### The work function and density of states near the Fermi level of films that contain platinum from calculation

We calculated the work function and density of states near the Fermi level of 8 films that contain platinum with rSCAN, using GPAW, and collected the results in the table below. Prior to these calculations, the structures were relaxed with PBE.

```
crystal,crystal structure,film,work function (eV),DOS within 0.2 eV of the Fermi level (states/eV per atom)
PtIr(111),–,"9 Å, Ir at the surface",5.8,1.856
FeCoPt(0001),–,"12 Å, Pt at the surface",5.1,0.590
Pt2W5Si5Ge3(110),–,"12 Å, Pt at the surface",5.0,0.498
PtGe2(010),Pnnm,12.6 Å,4.7,0.425
PtGe(100),Pnma,8.7 Å,5.0,0.412
Al2Pt(110),antifluorite,8.4 Å,4.6,0.378
Pt2Si3(0001),P6_3/mmc,12.1 Å,4.4,0.287
Pt2SiGe(010),Pmn2_1,11.6 Å,4.9,0.277
```

Among these crystals, the work function was largest for PtIr(111), with 5.8 eV, and smallest for Pt2Si3(0001), with 4.4 eV. A higher density of states near the Fermi level was, as a rule, accompanied by a larger work function. Against this tendency, the density of states near the Fermi level of Al2Pt(110) (0.378 states/eV per atom) exceeded that of Pt2SiGe(010) (0.277 states/eV per atom), while the work function of Al2Pt(110), at 4.6 eV, was smaller than that of Pt2SiGe(010), at 4.9 eV.